Calculated values of the formation energy, mean nearest-neighbour distance and minimum direct gap for 8 crystals that contain nitrogen are collected in the table. The calculations used vdW-DF3-opt2 in Quantum ESPRESSO.

| crystal | structure | formation energy (eV/atom) | mean nearest-neighbour distance (Å) | minimum direct gap (eV) |
|---|---|---|---|---|
| Si5GeN8 | I-4 | −0.99 | 1.756 | 3.632 |
| Si5SnN8 | I-4 | −0.88 | 1.763 | 3.335 |
| HfSi5N8 | I-4 | −1.15 | 1.765 | 3.412 |
| ZrSi5N8 | I-4 | −1.12 | 1.765 | 3.361 |
| Al3Ga2InN6 | P3m1 | −0.94 | 1.931 | 1.246 |
| GaN | wurtzite | −0.61 | 1.955 | 1.760 |
| GaN | zinc blende | −0.61 | 1.957 | 1.605 |
| GaN | rock salt | −0.14 | 2.122 | 2.503 |

A higher formation energy mostly goes with a larger mean nearest-neighbour distance in this table. Si5GeN8 goes against this tendency. Its formation energy is higher than that of HfSi5N8 (−0.99 eV/atom against −1.15 eV/atom), yet its mean nearest-neighbour distance, 1.756 Å, is smaller than the 1.765 Å of HfSi5N8. Grouping the crystals helps here: the 4 that contain silicon have a mean formation energy of −1.03 eV/atom, the rest a mean of −0.57 eV/atom. At the top of the range of formation energy is GaN (rock salt) with −0.14 eV/atom. At the bottom is HfSi5N8 with −1.15 eV/atom.